The following table gives the formation energy, Young's modulus and density of 9 crystals of space group Pm that contain arsenic. Every value in it was calculated with PET-OMat-S in UPET.

| crystal | formation energy (eV/atom) | Young's modulus (GPa) | density (g/cm³) |
|---|---|---|---|
| Zr4AsP7 | -0.949 | 197 | 5.291 |
| K8ZnHgAs2P2 | -0.423 | 19 | 2.528 |
| AlInAsP | -0.377 | 88 | 4.144 |
| Ga5InSb2AsP3 | -0.252 | 88 | 4.816 |
| Co8As3P | -0.230 | 147 | 8.562 |
| Al3Ga3Sb4As2 | -0.202 | 76 | 4.587 |
| Co3NiSb3As5 | -0.196 | 124 | 7.591 |
| BeGeAsP | -0.167 | 121 | 4.093 |
| Be2Ge2As3P | -0.150 | 115 | 4.404 |

I find the highest Young's modulus for Zr4AsP7, at 197 GPa, and the lowest for K8ZnHgAs2P2, at 19 GPa. On the whole, crystals with a higher density also have a higher Young's modulus, though the rule is not strict. Compare Al3Ga3Sb4As2 and BeGeAsP. The density is 4.587 g/cm³ for Al3Ga3Sb4As2 and 4.093 g/cm³ for BeGeAsP, the Young's modulus 76 GPa and 121 GPa. Here the crystal with the higher density has the lower Young's modulus, contrary to the trend.